**Computed electron affinity, mean nearest-neighbour distance, ionisation energy and surface energy for films with (010) faces that contain sulfur**

Below are the electron affinity, mean nearest-neighbour distance, ionisation energy and surface energy of 11 films with (010) faces that contain sulfur, obtained from PBE calculations in GPAW 26.7.0.

```json
[
  {"crystal": "Pb3TeSeS(010)", "crystal structure": "Imm2", "film": "9.5 Å", "electron affinity (eV)": 3.761, "mean nearest-neighbour distance (Å)": 2.95, "ionisation energy (eV)": 4.57, "surface energy (J/m²)": 0.163},
  {"crystal": "Pb5Se2S3(010)", "crystal structure": "Immm", "film": "9.2 Å", "electron affinity (eV)": 3.630, "mean nearest-neighbour distance (Å)": 2.94, "ionisation energy (eV)": 4.50, "surface energy (J/m²)": 0.215},
  {"crystal": "CuAgS(010)", "crystal structure": "Cmcm", "film": "6.8 Å", "electron affinity (eV)": 4.245, "mean nearest-neighbour distance (Å)": 2.27, "ionisation energy (eV)": 4.93, "surface energy (J/m²)": 0.253},
  {"crystal": "Zn2BeTeS2(010)", "crystal structure": "Imm2", "film": "3.9 Å", "electron affinity (eV)": 2.847, "mean nearest-neighbour distance (Å)": 2.23, "ionisation energy (eV)": 4.71, "surface energy (J/m²)": 0.264},
  {"crystal": "Zn4TeSeS2(010)", "crystal structure": "Cm", "film": "8.1 Å", "electron affinity (eV)": 3.693, "mean nearest-neighbour distance (Å)": 2.36, "ionisation energy (eV)": 5.72, "surface energy (J/m²)": 0.279},
  {"crystal": "SnPbTeS(010)", "crystal structure": "Cm", "film": "6.6 Å", "electron affinity (eV)": 3.984, "mean nearest-neighbour distance (Å)": 2.74, "ionisation energy (eV)": 4.46, "surface energy (J/m²)": 0.324},
  {"crystal": "HfTiS4(010)", "crystal structure": "Pc", "film": "11.9 Å", "electron affinity (eV)": 5.451, "mean nearest-neighbour distance (Å)": 2.40, "ionisation energy (eV)": 5.92, "surface energy (J/m²)": 0.347},
  {"crystal": "Cu2SnS3(010)", "crystal structure": "Cc", "film": "17.5 Å", "electron affinity (eV)": 4.902, "mean nearest-neighbour distance (Å)": 2.32, "ionisation energy (eV)": 4.93, "surface energy (J/m²)": 0.390},
  {"crystal": "Na2S(010)", "crystal structure": "Pnma", "film": "10.8 Å", "electron affinity (eV)": 2.293, "mean nearest-neighbour distance (Å)": 2.72, "ionisation energy (eV)": 4.11, "surface energy (J/m²)": 0.413},
  {"crystal": "ScInS3(010)", "crystal structure": "Cm", "film": "5.7 Å", "electron affinity (eV)": 4.586, "mean nearest-neighbour distance (Å)": 2.44, "ionisation energy (eV)": 5.85, "surface energy (J/m²)": 0.417},
  {"crystal": "BaS2(010)", "crystal structure": "C2/c", "film": "9.6 Å", "electron affinity (eV)": 2.683, "mean nearest-neighbour distance (Å)": 2.45, "ionisation energy (eV)": 4.38, "surface energy (J/m²)": 0.539}
]
```

Crystals with a higher ionisation energy tend to have a larger electron affinity as well. One departure from this trend concerns Zn2BeTeS2(010) and SnPbTeS(010). Although the ionisation energy of Zn2BeTeS2(010) is higher (4.71 eV versus 4.46 eV), its electron affinity is smaller (2.847 eV versus 3.984 eV). The electron affinity ranges from 2.293 eV for Na2S(010) to 5.451 eV for HfTiS4(010).